Table of maximum shift of a host atom and defect formation energy for point defects in crystals that contain nitrogen

In this experiment 15 point defects in crystals that contain nitrogen were calculated with PBE in Quantum ESPRESSO, and their maximum shift of a host atom and defect formation energy are set out below.

| crystal | crystal structure | defect | max. shift of a host atom (Å) | defect formation energy (eV) |
|---|---|---|---|---|
| Zr3CN2 | P-3m1 | N-on-C antisite, cell of 24 atoms | 0.0 | -1.6 |
| Ti2CN | R-3m | C-on-N antisite, cell of 28 atoms | 0.0 | 1.7 |
| Al5GaIn2N8 | P3m1 | Al vacancy (site 5 of 5), cell of 47 atoms | 0.4 | 8.4 |
| ZrTi2N3 | P-3m1 | N vacancy (next to 6 Ti), cell of 23 atoms | 0.1 | 2.6 |
| YScAlN3 | P3m1 | Al vacancy, cell of 23 atoms | 0.2 | 7.4 |
| ZrHfCN | R3m | C-on-N antisite, cell of 28 atoms | 0.0 | 1.6 |
| YSc2InN4 | I-4m2 | N vacancy (next to 1 In, 3 Sc and 2 Y), cell of 31 atoms | 0.2 | 2.8 |
| HfNbN2 | P-6m2 | N vacancy, cell of 35 atoms | 0.1 | 2.8 |
| TaMoN2 | P-3m1 | N vacancy, cell of 35 atoms | 0.0 | 2.5 |
| WMoN2 | P3m1 | N vacancy (site 1 of 4), cell of 31 atoms | 0.0 | 1.3 |
| GaInAsN | R3m | Ga interstitial, −1% biaxial strain in the (0001) plane, cell of 29 atoms | 0.2 | 2.6 |
| Al2GaInN4 | Cm | Ga interstitial, cell of 33 atoms | 1.6 | 6.4 |
| Ti2NbN3 | Immm | N vacancy (site 2 of 2), cell of 29 atoms | 0.1 | 2.1 |
| Sc2AlN3 | P2/m | Al-on-Sc antisite (site 2 of 3), cell of 24 atoms | 0.1 | 1.6 |
| YScN2 | C2/m | N vacancy (next to 2 Sc and 4 Y), cell of 31 atoms | 0.1 | 3.1 |

The defect formation energy ranges from -1.6 eV for the N-on-C antisite in Zr3CN2 to 8.4 eV for the Al vacancy in Al5GaIn2N8. On the whole, the defect formation energy is higher where the maximum shift of a host atom is larger. The tendency fails for the Ga interstitial in GaInAsN relative to the N vacancy in YScN2: the maximum shift of a host atom is larger for the Ga interstitial in GaInAsN (0.2 Å, as against 0.1 Å), whereas the defect formation energy is lower (2.6 eV, as against 3.1 eV).

Each defect is neutral, and its energy is referred to the pure elements as the source or sink of atoms.